Effective hole mass, density and minimum direct gap computed for a set of crystals of space group Cm

The table lists 6 crystals of space group Cm with their effective hole mass, density and minimum direct gap. We calculated these values with PBEsol, using VASP. These calculations do not show whether all of these crystals can be made. Some exist only on paper.

| crystal | hole mass (mₑ) | density (g/cm³) | minimum direct gap (eV) |
|---|---|---|---|
| Cs3Bi7Se12 | 0.3 | 6.5 | 0.5 |
| Ba3Al2SnO8 | 1.9 | 6.2 | 2.1 |
| TaVO5 | 2.2 | 5.7 | 1.8 |
| Zr3HfO8 | 3.5 | 5.5 | 4.7 |
| Ga3SbAsP | 0.1 | 5.1 | 0.3 |
| AlGa7As5P3 | 0.1 | 4.7 | 0.9 |

The 3 crystals that contain oxygen have a mean effective hole mass of 2.5 mₑ. The remaining crystals average 0.2 mₑ. Crystals with a larger effective hole mass tend to have a larger minimum direct gap. The trend is not strict. Cs3Bi7Se12 and AlGa7As5P3 form an exception. Cs3Bi7Se12 leads in effective hole mass, with 0.3 mₑ against 0.1 mₑ. Its minimum direct gap is smaller nonetheless, with 0.5 eV against 0.9 eV.